Below are 18 crystals that contain silicon. For each one, the table gives minimum direct gap, mean nearest-neighbour distance and effective electron mass. The values come from LDA calculations in VASP 6.6.1.

| crystal | structure | minimum direct gap (eV) | mean nearest-neighbour distance (Å) | electron mass (mₑ) |
|---|---|---|---|---|
| Zn4Si3GeAs8 | P-4 | 0.8 | 2.3769 | 0.161 |
| MgSiP2 | Pna2_1 | 1.8 | 2.2997 | 0.522 |
| Ga2Cd3SiO8 | Cm | 0.8 | 1.9210 | 0.202 |
| ZrSi5C6 | P3m1 | 0.7 | 1.9023 | 0.300 |
| SiGeSn2N4 | Pmc2_1 | 1.2 | 1.8923 | 0.287 |
| Si5GeC6 | P3m1 | 3.1 | 1.8849 | 0.467 |
| SiGeSn2O8 | Cmm2 | 1.7 | 1.8609 | 0.253 |
| Mg2SiGeN4 | P2_1 | 3.8 | 1.8413 | 0.327 |
| Zn4Si3GeN8 | P-4 | 3.2 | 1.8170 | 0.314 |
| Si2GeSnO8 | Pmmm | 2.6 | 1.8139 | 0.322 |
| Zr2SiGeO8 | I-4 | 4.3 | 1.7800 | 1.628 |
| SiGeSn2O8 | I-4 | 1.9 | 1.7776 | 0.227 |
| Hf2SiGeO8 | I-4 | 4.7 | 1.7765 | 1.229 |
| Si3GeO8 | C2/m | 4.1 | 1.7715 | 0.489 |
| Hf2TiSiO8 | I-4m2 | 3.8 | 1.7690 | 1.633 |
| TaAlSi2O8 | I-4m2 | 4.4 | 1.6769 | 1.173 |
| Si2N2O | Cmc2_1 | 5.0 | 1.6624 | 0.481 |
| SiGeO4 | C2 | 4.4 | 1.6408 | 0.550 |

There is a tendency here. A larger mean nearest-neighbour distance mostly means a smaller minimum direct gap. Compare Mg2SiGeN4 with SiGeSn2O8 (I-4). Mg2SiGeN4 has the larger mean nearest-neighbour distance: 1.8413 Å against 1.7776 Å. Its minimum direct gap is larger, though: 3.8 eV against 1.9 eV. Compare also Zr2SiGeO8 with Hf2TiSiO8. The mean nearest-neighbour distance is larger for Zr2SiGeO8 (1.7800 Å) than for Hf2TiSiO8 (1.7690 Å). The minimum direct gap of Zr2SiGeO8 (4.3 eV) is nevertheless larger than that of Hf2TiSiO8 (3.8 eV). The minimum direct gap ranges from 0.7 eV for ZrSi5C6 to 5.0 eV for Si2N2O.